# Calculated elastic constant C12 and elastic constant C33 of crystals of three elements

Table contents: elastic constant C12 and elastic constant C33 of 13 crystals of three elements, from PET-OMat-S calculations performed with UPET. The mean atomic masses listed are formula-based values, not calculation results.

```
crystal,structure,mean atomic mass (u),C12 (GPa),C33 (GPa)
Si11GeC2,R3m,29,50.68,227.0
ZrTi4N5,I4/m,35,151.78,501.8
Al4CuRu,I422,45,105.39,149.3
ZrNb3N4,R-3m,53,188.99,319.5
MgHgS2,R3m,72,40.96,84.5
Fe2Ni2Pt,I4mm,85,78.29,262.8
Mn2CdSb,P-6m2,86,46.38,64.5
NiAgRu2,P4/mmm,92,173.73,247.8
Ru4Ge3Sn,R3,93,118.09,237.5
LaPd2Ge3,P6/mmm,95,85.19,156.9
CoAg2Sn,P4/nmm,98,75.76,96.8
NiAgIr2,P3m1,138,171.26,306.0
InAu3Pd,P3m1,162,90.92,146.8
```

A higher elastic constant C12 is mostly accompanied by a higher elastic constant C33. Al4CuRu deviates from this trend: its elastic constant C12 (105.39 GPa) exceeds that of Fe2Ni2Pt (78.29 GPa), yet its elastic constant C33 (149.3 GPa) is lower than that of Fe2Ni2Pt (262.8 GPa). ZrNb3N4 has the highest elastic constant C12 in the table (188.99 GPa), and MgHgS2 has the lowest elastic constant C12 (40.96 GPa). The elastic constant C12 averages 141.09 GPa over the 3 entries that contain nickel and 95.41 GPa over all other entries.